Calculations with MACE-MPA-0 in MACE 0.3.16 gave volume per atom and lattice parameter c for 8 crystals of space group I2_12_12_1 that contain oxygen. The table collects the results. The mean atomic mass is not a calculated result. It follows from the formula. Whether these crystals can all be made is not shown by such calculations. Some are purely hypothetical.

| crystal | volume per atom (Å³) | c (Å) | mean atomic mass (u) |
|---|---|---|---|
| MgZnSiO4 | 11.8 | 7.171 | 26 |
| LaTiNO2 | 12.5 | 7.867 | 47 |
| MgZnGeO4 | 12.6 | 7.260 | 32 |
| LaHfNO2 | 14.0 | 8.159 | 73 |
| Hf3SnO8 | 14.2 | 11.345 | 65 |
| LaZrNO2 | 14.5 | 8.300 | 55 |
| ZnCdSeO | 19.5 | 10.922 | 68 |
| InAgSeO | 21.6 | 10.774 | 79 |

The lattice parameter c ranges from 7.171 Å for MgZnSiO4 to 11.345 Å for Hf3SnO8. In most pairs of crystals, the one with the larger lattice parameter c also has the larger volume per atom. The tendency fails for Hf3SnO8 and InAgSeO. The lattice parameter c is 11.345 Å for Hf3SnO8 and 10.774 Å for InAgSeO. The volume per atom is 14.2 Å³ for Hf3SnO8 and 21.6 Å³ for InAgSeO, so that of Hf3SnO8 is smaller. In the series LaTiNO2 7.867 Å, LaZrNO2 8.300 Å, LaHfNO2 8.159 Å, one element moves down a group. The lattice parameter c follows no steady direction.